Below are density, lattice parameter b and lattice parameter a for 9 crystals of space group P2/m that contain carbon. The values were computed with PBE, using VASP. The mean atomic mass is not a calculated result. It follows from the formula.

```json
[
  {"crystal": "ZrTaC2", "density (g/cm³)": 10.2, "b (Å)": 3.2408, "a (Å)": 5.62, "mean atomic mass (u)": 74.05},
  {"crystal": "Hf2VC3", "density (g/cm³)": 10.8, "b (Å)": 3.1941, "a (Å)": 5.51, "mean atomic mass (u)": 73.99},
  {"crystal": "TiTa2NbC4", "density (g/cm³)": 10.4, "b (Å)": 3.1457, "a (Å)": 5.45, "mean atomic mass (u)": 68.84},
  {"crystal": "TiTaNb2C4", "density (g/cm³)": 8.7, "b (Å)": 3.1445, "a (Å)": 5.44, "mean atomic mass (u)": 57.83},
  {"crystal": "TiTaC2", "density (g/cm³)": 9.8, "b (Å)": 3.1237, "a (Å)": 5.40, "mean atomic mass (u)": 63.21},
  {"crystal": "MgCdB4C4", "density (g/cm³)": 3.7, "b (Å)": 2.7792, "a (Å)": 4.67, "mean atomic mass (u)": 22.80},
  {"crystal": "AlAgB4C4", "density (g/cm³)": 3.9, "b (Å)": 2.7686, "a (Å)": 4.72, "mean atomic mass (u)": 22.61},
  {"crystal": "MgZnB4C4", "density (g/cm³)": 3.2, "b (Å)": 2.7613, "a (Å)": 4.67, "mean atomic mass (u)": 18.10},
  {"crystal": "MgHgB4C4", "density (g/cm³)": 4.2, "b (Å)": 2.7432, "a (Å)": 4.63, "mean atomic mass (u)": 31.62}
]
```

In most cases, the larger the lattice parameter b, the larger the lattice parameter a. MgCdB4C4 and AlAgB4C4 depart from this. The lattice parameter b of MgCdB4C4 is larger (2.7792 Å against 2.7686 Å), but its lattice parameter a is smaller (4.67 Å against 4.72 Å). Lattice parameter b: maximum 3.2408 Å (ZrTaC2), minimum 2.7432 Å (MgHgB4C4). Lattice parameter b shows no steady trend down the group in the series MgZnB4C4 2.7613 Å, MgCdB4C4 2.7792 Å, MgHgB4C4 2.7432 Å. Crystals that contain boron (4 of them) average 2.7631 Å in lattice parameter b. The remaining crystals average 3.1698 Å.